For 10 crystals that contain gallium, the maximum zone-centre phonon frequency without LO shift and estimated Vickers hardness were calculated with PET-MAD-S 1.6+D3(BJ) using UPET 0.3.1, and the results are given in the table.

```
crystal,structure,"max. phonon at Γ, no LO shift (cm⁻¹)",estimated Vickers hardness (GPa)
GaBN2,P-4m2,961.35,27.1
Ga4SbAsP2,I-4,359.06,6.4
Ga5SbAs2P2,R3m,377.45,6.1
Al2Ga2InAs5,Cm,365.58,5.6
AlGa4Sb3AsP,Cm,345.06,5.4
AlGa2Sb2As,Imm2,349.55,5.1
GaIn5P6,P-4m2,355.81,5.0
AlGa3Sb3As,R3m,338.72,4.9
Al2Ga2InSb5,Cm,321.95,3.9
AlGaIn3Sb5,Cm,313.62,3.5
```

A broad positive relation between maximum zone-centre phonon frequency without LO shift and estimated Vickers hardness is seen: the crystals with a higher maximum zone-centre phonon frequency without LO shift mostly show a higher estimated Vickers hardness. An exception to this tendency is provided by GaIn5P6 and AlGa4Sb3AsP: GaIn5P6 has the higher maximum zone-centre phonon frequency without LO shift of the two (355.81 cm⁻¹ against 345.06 cm⁻¹), yet its estimated Vickers hardness (5.0 GPa) is lower than that of AlGa4Sb3AsP (5.4 GPa).

The highest maximum zone-centre phonon frequency without LO shift in the table is found for GaBN2 (961.35 cm⁻¹), and the lowest maximum zone-centre phonon frequency without LO shift for AlGaIn3Sb5 (313.62 cm⁻¹). Averaged over the 7 crystals that contain antimony, the maximum zone-centre phonon frequency without LO shift is 343.63 cm⁻¹. For the other crystals, the average is 560.91 cm⁻¹.